**Calculated minimum optical phonon frequency, minimum direct gap, mean nearest-neighbour distance and maximum zone-centre phonon frequency without LO shift for crystals that contain copper**

Logged here are 7 crystals that contain copper with their minimum optical phonon frequency, minimum direct gap, mean nearest-neighbour distance and maximum zone-centre phonon frequency without LO shift, computed at the HSE06 level using the unnamed plane-wave code.

\begin{tabular}{lrrrr}
\hline
crystal & min. optical phonon at Γ (cm⁻¹) & minimum direct gap (eV) & mean nearest-neighbour distance (Å) & max. phonon at Γ, no LO shift (cm⁻¹) \\
\hline
Zn2GaCuTe4 (I-42m) & 57.6 & 1.7 & 2.623 & 203.0 \\
AlCuTe2 (I-42d) & 58.5 & 2.2 & 2.613 & 324.5 \\
SrCuSeF (P4/nmm) & 63.3 & 2.4 & 2.506 & 296.6 \\
Mg2AlCuSe4 (I-42m) & 66.9 & 2.7 & 2.454 & 352.4 \\
Cu3As (ReO3 type) & -74.7 & 1.7 & 2.297 & 319.8 \\
AlCuO2 (P6\_3/mmc) & 71.3 & 4.0 & 1.873 & 870.3 \\
CuBC4N4 (P-43m) & 90.0 & 5.0 & 1.273 & 2369.4 \\
\hline
\end{tabular}

Where the maximum zone-centre phonon frequency without LO shift is higher, the mean nearest-neighbour distance is mostly smaller, though not in every case. AlCuTe2 goes against this: its maximum zone-centre phonon frequency without LO shift is higher than that of SrCuSeF (324.5 cm⁻¹ against 296.6 cm⁻¹), yet its mean nearest-neighbour distance is larger (2.613 Å against 2.506 Å). The mean nearest-neighbour distance is largest for Zn2GaCuTe4 (2.623 Å) and smallest for CuBC4N4 (1.273 Å). Negative frequencies in the phonon table stand for imaginary frequencies, which means the structure is not stable in this form.